### Degree of spin polarisation near the Fermi level and formation energy of crystals of space group P4/mmm

Here we list degree of spin polarisation near the Fermi level and formation energy for 7 crystals of space group P4/mmm. The calculations used PBE and were run in GPAW. The mean atomic mass is not a calculated result. It follows from the formula.

```
crystal    mean atomic mass (u)  degree of spin polarisation (%)  formation energy (eV/atom)
HfVGe2                    93.67                               62                       -0.14
Ca2TaFeO6                 41.29                               51                       -2.49
CoRh                      80.92                               29                        0.08
InFePd6                  101.15                               17                       -0.26
AgPtRu4                  117.87                               10                        1.29
Sr2ZrIrO6                 55.47                               10                       -2.39
TiTaAg2                  111.14                                5                        0.21
```

As a rule of thumb, a higher formation energy comes with a higher mean atomic mass in this table. Some crystals do not follow it. CoRh is an exception. Its formation energy is higher than that of InFePd6 (0.08 eV/atom against -0.26 eV/atom). Yet its mean atomic mass is lower: 80.92 u against 101.15 u.